The table lists 8 crystals of space group Fm-3m that contain vanadium with their band gaps, calculated with WC in FLEUR. A relaxation with PBEsol preceded these calculations and fixed the structures. Only the mean atomic mass is taken from the formula. The other values are calculated.

```
crystal   band gap (eV)  mean atomic mass (u)
Na2NbVO6          0.576                  28.6
K2NbVO6           0.569                  31.8
Sr2VGaO6          1.448                  39.2
V3Al              0.000                  45.0
NbVAg2O6          0.367                  45.6
TiVCo6N2          0.000                  48.0
TaV3              0.000                  83.4
Ta3V              0.000                 148.4
```

Comparing any two crystals, the one with the larger band gap usually has the lower mean atomic mass. Sr2VGaO6 and Na2NbVO6 go against this tendency: Sr2VGaO6 has the larger band gap (1.448 eV against 0.576 eV), yet its mean atomic mass, 39.2 u, is higher than that of Na2NbVO6, 28.6 u. The 4 crystals that contain oxygen have a mean band gap of 0.740 eV, the others one of 0.000 eV.